This table holds calculated volume per atom and density for 6 crystals that contain bismuth. The method was MS0, and the program was VASP. Mean atomic mass is a property of the formula, not an output of the calculations.

| crystal | mean atomic mass (u) | volume per atom (Å³) | density (g/cm³) |
|---|---|---|---|
| Bi2SeO2 (I4/mmm) | 105.8 | 18.6 | 9.5 |
| AgBiTe2 (R-3m) | 143.0 | 28.3 | 8.4 |
| AgBiTe2 (P4/mmm) | 143.0 | 28.9 | 8.2 |
| Ba2InBiO6 (Fm-3m) | 69.4 | 15.4 | 7.5 |
| Ba2InBiO6 (P4/mmm) | 69.4 | 15.5 | 7.5 |
| CsZn4Bi2As (P4/mmm) | 110.9 | 27.3 | 6.7 |

Of all entries, AgBiTe2 (P4/mmm) shows the largest volume per atom, 28.9 Å³. At the other end is Ba2InBiO6 (Fm-3m), with 15.4 Å³. In most cases, where the mean atomic mass is higher, the volume per atom is larger. The 3 crystals that contain oxygen have a mean volume per atom of 16.5 Å³. The rest average 28.2 Å³.